### Computed mean nearest-neighbour distance, layer spacing and work function of sheets that contain yttrium

Listed below are 7 sheets that contain yttrium together with their mean nearest-neighbour distance, layer spacing and work function. These quantities were computed with PBE+D3(BJ), and the calculations were run in GPAW.

| crystal | form | mean nearest-neighbour distance (Å) | layer spacing (Å) | work function (eV) |
|---|---|---|---|---|
| YNbSe4 | 3 layers | 2.625 | 5.9152 | 5.7 |
| YScCl2 | 2 layers | 2.595 | 9.1833 | 4.5 |
| YCl | parallel, Cl over Y | 2.759 | 9.3603 | 4.8 |
| YCBr | 2 layers | 2.173 | 9.8339 | 4.5 |
| YCI | 2 layers | 2.245 | 10.3760 | 4.4 |
| YTe3 | 2 layers | 3.094 | 12.5886 | 4.7 |
| LaYTe6 | 2 layers | 3.125 | 12.8377 | 4.9 |

Of all the entries, YNbSe4 shows the largest work function (5.7 eV), while YCI shows the smallest work function (4.4 eV). As a rule, though with some deviations, the crystals whose mean nearest-neighbour distance is larger are also those whose work function is larger. YTe3 and YNbSe4 do not follow the tendency. The mean nearest-neighbour distance is 3.094 Å for YTe3 and 2.625 Å for YNbSe4, so larger for YTe3, while the work function of YTe3 (4.7 eV) is smaller than that of YNbSe4 (5.7 eV). The crystals YNbSe4 and YScCl2 are almost equal in mean nearest-neighbour distance (2.625 Å and 2.595 Å) but distinctly different in work function (5.7 eV and 4.5 eV).